## Density of states near the Fermi level and maximum atomic spin moment of films with (001) faces

The values below are calculated, not measured. They give the density of states near the Fermi level and maximum atomic spin moment of 10 films with (001) faces, from WC runs in FLEUR MaX-R8.1. We did not relax the structures again. They had been relaxed with PBEsol before.

```
crystal,crystal structure,film,DOS within 0.2 eV of the Fermi level (states/eV per atom),max. spin moment of an atom (μB)
Ni(001),fcc,10.4 Å,1.6,0.7
GdP(001),rock salt,8.5 Å,0.1,7.0
MgNiO2(001),–,"8 Å, Ni at the surface",0.3,1.4
MnFe2(001),Fmmm,17.9 Å,1.2,2.2
TiAu2(001),I4/mmm,8.5 Å,1.1,0.1
CoAg(001),–,"8 Å, Co at the surface",1.7,2.0
Co(001),fcc,6.9 Å,1.2,1.8
Fe(001),bcc,9.8 Å,1.2,2.9
Ni2Au5Pd3(001),–,"12 Å, Ni at the surface",1.1,0.7
CrB(001),Cmcm,8.7 Å,0.7,1.2
```

The density of states near the Fermi level does not follow the maximum atomic spin moment in any clear way here. The density of states near the Fermi level is highest for CoAg(001) (1.7 states/eV per atom) and lowest for GdP(001) (0.1 states/eV per atom).